**Calculated mean nearest-neighbour distance and surface energy of films that contain gold**

The table lists 17 films that contain gold. For each, it gives the mean nearest-neighbour distance and surface energy. The values were calculated with PET-OMat-S in UPET.

| crystal | crystal structure | film | mean nearest-neighbour distance (Å) | surface energy (J/m²) |
|---|---|---|---|---|
| AlAu(010) | P2_1/m | 5.2 Å | 2.552 | 0.95 |
| MnAu4(110) | I4/m | 9.1 Å | 2.792 | 1.00 |
| Ni2AuIr(110) | Pmmm | 8.7 Å | 2.541 | 1.58 |
| AlAuC2N4(010) | C2/m | 7.9 Å | 1.419 | 0.13 |
| Au9HgSn2(100) | C2 | 13.1 Å | 2.827 | 0.39 |
| AuPd(11-20) | R-3m | 5.6 Å | 2.771 | 1.27 |
| CuAuSnBi(11-20) | P3m1 | 6.7 Å | 2.688 | 0.53 |
| Cu3Au(11-20) | R-3m | 6.7 Å | 2.501 | 1.23 |
| CrAu4(110) | I4/m | 13.9 Å | 2.819 | 1.04 |
| AuGe2SbTe5(11-20) | P3m1 | 4.3 Å | 2.721 | 0.10 |
| NaAuTe(11-20) | P6_3/mmc | 4.7 Å | 2.769 | 0.14 |
| LuAu(110) | CsCl type | 7.4 Å | 2.971 | 0.97 |
| GaAu(100) | Pnma | 9.1 Å | 2.629 | 0.66 |
| Cu5Au2(100) | C2/m | 8.7 Å | 2.563 | 1.22 |
| NiAu(110) | P4/mmm | 8.3 Å | 2.623 | 1.37 |
| TiAu2(001) | I4/mmm | 4.2 Å | 2.839 | 1.34 |
| CoAu(110) | P4/mmm | 5.9 Å | 2.659 | 1.39 |

The highest surface energy belonged to Ni2AuIr(110). It came to 1.58 J/m². The lowest belonged to AuGe2SbTe5(11-20), at 0.10 J/m². Knowing the mean nearest-neighbour distance did not help to predict the surface energy here. The two were not clearly related. By mean nearest-neighbour distance, AuPd(11-20) and NaAuTe(11-20) were almost twins, with 2.771 Å and 2.769 Å. By surface energy they were not, with 1.27 J/m² and 0.14 J/m².